Results for crystals of space group I-4m2: elastic constant C11 and mean nearest-neighbour distance

The values in the table come from r2SCAN calculations in the unnamed code and give the elastic constant C11 and mean nearest-neighbour distance of 14 crystals of space group I-4m2.

| crystal | C11 (GPa) | mean nearest-neighbour distance (Å) |
|---|---|---|
| ZrZnAgC2 | 136.1 | 2.1218 |
| LaNbSiGeO8 | 345.4 | 1.7835 |
| ZnCd2Se2S | 90.8 | 2.5105 |
| MgHg4S5 | 86.2 | 2.5324 |
| CaCoNiGe2 | 184.9 | 2.4974 |
| InCuAg2 | 112.0 | 2.8625 |
| In5As2P3 | 113.7 | 2.5814 |
| Si4SnC5 | 469.1 | 1.9234 |
| ZrHfSe4 | 175.9 | 2.6498 |
| In2CuSbSe2 | 91.3 | 2.5845 |
| LuNbGe2O8 | 364.9 | 1.8096 |
| Zn5Se2S3 | 126.6 | 2.3731 |
| Si2Ge3Sn | 149.8 | 2.4551 |
| TiWC | 485.4 | 2.0461 |

The table shows a general tendency for the mean nearest-neighbour distance to decrease as the elastic constant C11 increases, although not in every case. Compared with ZnCd2Se2S, ZrHfSe4 has a higher elastic constant C11, 175.9 GPa against 90.8 GPa, but a mean nearest-neighbour distance that is larger, 2.6498 Å against 2.5105 Å. The mean nearest-neighbour distance ranges from 1.7835 Å for LaNbSiGeO8 to 2.8625 Å for InCuAg2. Calculations of this kind do not show whether all of these crystals can be made, and some of them exist only on paper.